For 7 crystals of space group Cmc2_1, we calculated the band gaps with HSEsol, using VASP, and the results are collected in the table below. All structures had previously been relaxed with PBEsol, a different method from the one used for the properties. The mean atomic mass in the table is not a calculated result, but follows directly from the chemical formula.

| crystal | mean atomic mass (u) | band gap (eV) |
|---|---|---|
| Ag5BiS4 | 87.66 | 1.047 |
| Ag5SbS4 | 78.94 | 1.321 |
| Ag5AsS4 | 74.25 | 1.659 |
| Ag5PS4 | 69.86 | 1.696 |
| Sc2AlN3 | 26.49 | 1.825 |
| Ge2N2O | 37.85 | 4.348 |
| AlB2N3 | 15.10 | 6.159 |

The values of the band gap span from 1.047 eV, found for Ag5BiS4, to 6.159 eV, found for AlB2N3. In general, the band gap is smaller where the mean atomic mass is higher, although the trend is not strict. Compare Ge2N2O with Sc2AlN3. The mean atomic mass is higher for Ge2N2O (37.85 u against 26.49 u), but the band gap of Ge2N2O is larger (4.348 eV against 1.825 eV). The mean band gap is 1.431 eV among the 4 crystals that contain sulfur and 4.111 eV among the rest. Along Ag5PS4 1.696 eV, Ag5AsS4 1.659 eV, Ag5SbS4 1.321 eV, Ag5BiS4 1.047 eV, a series in which a single element moves down its group, the band gap decreases step by step.